Crystals of space group P-6m2: density of states near the Fermi level, net spin moment per atom and mean nearest-neighbour distance

The data set covers 18 crystals of space group P-6m2. For each of them it gives the density of states near the Fermi level, net spin moment per atom and mean nearest-neighbour distance, calculated with PBE+D3(BJ) using VASP. Some of these crystals exist only on paper. The calculations do not tell whether all of them can be made.

\begin{tabular}{lrrr}
\hline
crystal & DOS within 0.2 eV of the Fermi level (states/eV per atom) & net moment per atom (μB) & mean nearest-neighbour distance (Å) \\
\hline
FeSbS4 & 0.524 & 0.277 & 2.473 \\
VMnS4 & 0.647 & 0.247 & 2.298 \\
TaFeS4 & 0.637 & 0.242 & 2.366 \\
TaMnS4 & 0.681 & 0.190 & 2.372 \\
NbVSe4 & 0.591 & 0.173 & 2.541 \\
VSbAs2I2 & 0.615 & 0.159 & 2.832 \\
ScVTe4 & 0.547 & 0.155 & 2.804 \\
VAsSe4 & 0.345 & 0.155 & 2.572 \\
VWTe2S2 & 0.386 & 0.154 & 2.547 \\
VPSe4 & 0.321 & 0.153 & 2.515 \\
VSbSe4 & 0.422 & 0.152 & 2.653 \\
TaVS4 & 0.591 & 0.151 & 2.410 \\
VReSe4 & 0.779 & 0.141 & 2.495 \\
VSbAs2Br2 & 0.441 & 0.140 & 2.742 \\
VBiTe4 & 0.580 & 0.139 & 2.929 \\
VGaTe4 & 0.778 & 0.131 & 2.757 \\
ReTeSe & 0.855 & 0.104 & 2.613 \\
TiMoTe2S2 & 0.659 & 0.041 & 2.579 \\
\hline
\end{tabular}

Between density of states near the Fermi level and net spin moment per atom there is no evident trend across the listed crystals. The density of states near the Fermi level increases steadily down the group: VPSe4 0.321 states/eV per atom, VAsSe4 0.345 states/eV per atom, VSbSe4 0.422 states/eV per atom.